## Crystals that contain sulfur: formation energy and Debye temperature

The table lists the formation energy and Debye temperature of 12 crystals that contain sulfur, calculated with PET-MAD-S 1.6 in UPET 0.3.1.

\begin{tabular}{lrrr}
\hline
crystal & structure & formation energy (eV/atom) & elastic Debye temperature (K) \\
\hline
Ag2SbPS6 & Cm & -0.17 & 162.8 \\
In2TeS & Fdd2 & -0.54 & 177.7 \\
BaSeS & Cc & -1.66 & 178.1 \\
GaInTeS2 & Imm2 & -0.70 & 204.8 \\
MgCd4S5 & I-4 & -1.00 & 223.5 \\
BaTiS4 & C2/c & -1.58 & 228.8 \\
CdCu2SnSe2S2 & Amm2 & -0.50 & 241.6 \\
InCuSeS & Pmm2 & -0.60 & 244.4 \\
CdCu2GeS4 & Aem2 & -0.53 & 295.9 \\
GaCuSeS & Pmm2 & -0.64 & 308.6 \\
MoGeS4 & Imma & -0.51 & 354.2 \\
V2SeS & Imm2 & -0.73 & 490.1 \\
\hline
\end{tabular}

The table reveals no clear link between the formation energy and the Debye temperature. The Debye temperature peaks at 490.1 K for V2SeS and bottoms out at 162.8 K for Ag2SbPS6.